The table below lists the work function, mean nearest-neighbour distance and density of states near the Fermi level of 12 films that contain titanium, all calculated with r2SCAN in the unnamed plane-wave code.

| crystal | crystal structure | film | work function (eV) | mean nearest-neighbour distance (Å) | DOS within 0.2 eV of the Fermi level (states/eV per atom) |
|---|---|---|---|---|---|
| Ti2N(100) | I4_1/amd | 6.2 Å | 3.2 | 2.02 | 0.462 |
| Ti6NO(10-11) | P-31c | 8.0 Å | 3.2 | 2.04 | 0.902 |
| TiC(001) | rock salt | 4.3 Å | 3.8 | 2.08 | 0.147 |
| ZrHfTiN3(010) | Imm2 | 8.9 Å | 2.1 | 2.13 | 0.434 |
| Zr3TiN2(010) | Amm2 | 15.4 Å | 3.4 | 2.18 | 0.699 |
| TiS(10-10) | NiAs type | 8.5 Å | 3.9 | 2.38 | 1.063 |
| TiAlCu2(110) | Heusler | 4.2 Å | 4.3 | 2.53 | 0.850 |
| TiRu2Si(110) | Heusler | 18.9 Å | 4.3 | 2.55 | 0.225 |
| TiSiGe(010) | Fdd2 | 10.8 Å | 3.9 | 2.56 | 0.610 |
| ZrTiSi2Ge2(100) | C2 | 10.9 Å | 4.0 | 2.57 | 0.446 |
| Ti4GaAg(10-10) | – | 8 Å, Ag at the surface | 3.6 | 2.58 | 1.306 |
| TiCu2W(001) | – | 12 Å, W at the surface | 5.0 | 2.59 | 0.824 |

Among the entries, TiCu2W(001) has the largest mean nearest-neighbour distance at 2.59 Å, while Ti2N(100) has the smallest, at 2.02 Å. There is a general tendency for the work function to be larger in crystals whose mean nearest-neighbour distance is larger.

The tendency does not hold for every pair. Ti4GaAg(10-10) has the larger mean nearest-neighbour distance (2.58 Å against 2.53 Å for TiAlCu2(110)), yet its work function of 3.6 eV is smaller than that of TiAlCu2(110), at 4.3 eV. Ti4GaAg(10-10) and TiCu2W(001) have nearly the same mean nearest-neighbour distance, 2.58 Å and 2.59 Å, but clearly different values of the work function, 3.6 eV and 5.0 eV.